**Mean nearest-neighbour distance and surface energy in a set of films with (010) faces that contain phosphorus**

In this example we look at 12 films with (010) faces that contain phosphorus. For each of them the table gives the mean nearest-neighbour distance and surface energy, all calculated with MACE-MPA-0 using MACE 0.3.16.

| crystal | crystal structure | film | mean nearest-neighbour distance (Å) | surface energy (J/m²) |
|---|---|---|---|---|
| AlGa2InP4(010) | Cm | 5.9 Å | 2.36 | 0.68 |
| AlGaInP3(010) | Imm2 | 7.9 Å | 2.39 | 0.67 |
| TaNbP2(010) | Pc | 9.4 Å | 2.46 | 1.99 |
| MnP4(010) | P-1 | 10.7 Å | 2.20 | 0.76 |
| Al3SbPN(010) | Cm | 7.3 Å | 2.09 | 0.54 |
| CoWP(010) | Pnma | 3.7 Å | 2.31 | 2.23 |
| NiP(010) | Pbca | 6.9 Å | 2.20 | 0.93 |
| Al4GaAsP4(010) | Cm | 5.9 Å | 2.34 | 0.78 |
| Al4As3P(010) | Cm | 8.0 Å | 2.39 | 0.67 |
| AlIn2As2P(010) | Cm | 8.4 Å | 2.46 | 0.53 |
| Nb2AsP(010) | Imm2 | 5.1 Å | 2.52 | 2.21 |
| AlInP2(010) | Cm | 4.0 Å | 2.35 | 0.55 |

Knowing the surface energy of a crystal in this table does not tell us much about its mean nearest-neighbour distance, since the two show no clear relation here. If we sort the table by surface energy, CoWP(010) comes out on top with 2.23 J/m², and AlIn2As2P(010) sits at the bottom with 0.53 J/m². If we separate the crystals that contain aluminium from the others, we find a mean surface energy of 0.63 J/m² for these 7 and 1.62 J/m² for the remaining ones.